Below are 13 films with (0001) faces. For each one the table gives the mean nearest-neighbour distance and maximum atomic spin moment, as calculated with PBEsol in GPAW.

| crystal | crystal structure | film | mean nearest-neighbour distance (Å) | max. spin moment of an atom (μB) |
|---|---|---|---|---|
| Fe2O3(0001) | R-3c | 6.6 Å | 1.8468 | 3.34 |
| CrW2Sn6(0001) | – | 7 Å, W at the surface | 2.8050 | 3.02 |
| FeRh(0001) | – | 9 Å, Fe at the surface | 2.5453 | 2.73 |
| Mn3Sn(0001) | P6_3/mmc | 8.5 Å | 2.5224 | 2.59 |
| Fe3Ge(0001) | P6_3/mmc | 4.2 Å | 2.4486 | 2.27 |
| CoNi2(0001) | P-3m1 | 12.0 Å | 2.4331 | 1.75 |
| Co2Cu3(0001) | – | 10 Å, Co at the surface | 2.5065 | 1.75 |
| Co(0001) | – | 10 Å, Co at the surface | 2.4123 | 1.71 |
| CrSi2(0001) | P6_222 | 4.2 Å | 2.4267 | 1.44 |
| TaVGe4(0001) | – | 9 Å, V at the surface | 2.5720 | 1.41 |
| VSi2(0001) | P6_422 | 10.5 Å | 2.4712 | 0.96 |
| Co3W(0001) | P6_3/mmc | 8.1 Å | 2.4346 | 0.61 |
| TaAl2Cu2(0001) | – | 10 Å, Ta at the surface | 2.4803 | 0.51 |

Knowing the maximum atomic spin moment of a crystal in this set tells you little about its mean nearest-neighbour distance. The table spans maximum atomic spin moment values from 0.51 μB for TaAl2Cu2(0001) up to 3.34 μB for Fe2O3(0001).